### Computed mean nearest-neighbour distance, density and formation energy of crystals of space group P6_3/mmc

Calculations with SevenNet-0 in SevenNet 0.13.0 supplied the mean nearest-neighbour distance, density and formation energy shown for the 10 crystals of space group P6_3/mmc in this table. The column of mean atomic masses is derived from the formulas and is independent of the calculations.

| crystal | mean atomic mass (u) | mean nearest-neighbour distance (Å) | density (g/cm³) | formation energy (eV/atom) |
|---|---|---|---|---|
| V3Ga | 55.64 | 2.612 | 6.524 | −0.0886 |
| CrMoN2 | 43.99 | 2.094 | 7.840 | −0.4278 |
| CoPd3 | 94.55 | 2.698 | 10.767 | 0.0543 |
| Ni3Sn | 73.70 | 2.563 | 9.483 | −0.2025 |
| HfNi3 | 88.64 | 2.532 | 11.448 | −0.5175 |
| Y2In | 97.54 | 3.213 | 5.653 | −0.4096 |
| ScInS3 | 51.19 | 2.562 | 3.588 | −1.1110 |
| RbCdBr3 | 87.52 | 3.023 | 4.094 | −1.3478 |
| ScInSe3 | 79.34 | 2.685 | 4.810 | −0.9877 |
| ScInO3 | 41.55 | 2.106 | 5.214 | −2.5497 |

Crystals with a higher formation energy tend to have a higher density as well, though the trend is not strict. Compare V3Ga with HfNi3. The former has the higher formation energy, −0.0886 eV/atom against −0.5175 eV/atom, but its density is lower, 6.524 g/cm³ against 11.448 g/cm³. Replacing one element by the next one down its group raises the formation energy at every step: ScInO3 −2.5497 eV/atom, ScInS3 −1.1110 eV/atom, ScInSe3 −0.9877 eV/atom.